Calculations with SCAN, performed in VASP, yield the densities of states near the Fermi level of the 9 crystals that contain tellurium listed below. The geometries on which these values rest were obtained by relaxation with rev-vdW-DF2. The column of mean atomic masses does not derive from the calculations. It follows from the composition given by the formula.

| crystal | structure | mean atomic mass (u) | DOS within 0.2 eV of the Fermi level (states/eV per atom) |
|---|---|---|---|
| ReTe2 | P6_3/mmc | 147.1 | 0.778 |
| Hf3Te2Se4 | P-3m1 | 123.0 | 0.135 |
| ZrMoTe4 | P-6m2 | 116.3 | 0.244 |
| PtSnTe2S2 | P2/m | 105.5 | 0.161 |
| Ta2Te | P4/nmm | 163.2 | 0.709 |
| Ga2Te2Se | R-3m | 94.7 | 0.444 |
| Bi2Te | P4/nmm | 181.9 | 0.582 |
| ReTe2 | CdI2 type | 147.1 | 0.558 |
| CdSnTeS | Pmn2_1 | 97.7 | 0.058 |

- A higher density of states near the Fermi level goes, as a rule, with a higher mean atomic mass.
- A counterexample is provided by Ga2Te2Se and Hf3Te2Se4. The density of states near the Fermi level is 0.444 states/eV per atom for Ga2Te2Se and 0.135 states/eV per atom for Hf3Te2Se4, so that of Ga2Te2Se is higher. The mean atomic mass is 94.7 u for Ga2Te2Se and 123.0 u for Hf3Te2Se4, so that of Ga2Te2Se is lower.
- Of all crystals listed, ReTe2 (P6_3/mmc) has the highest density of states near the Fermi level (0.778 states/eV per atom) and CdSnTeS the lowest (0.058 states/eV per atom).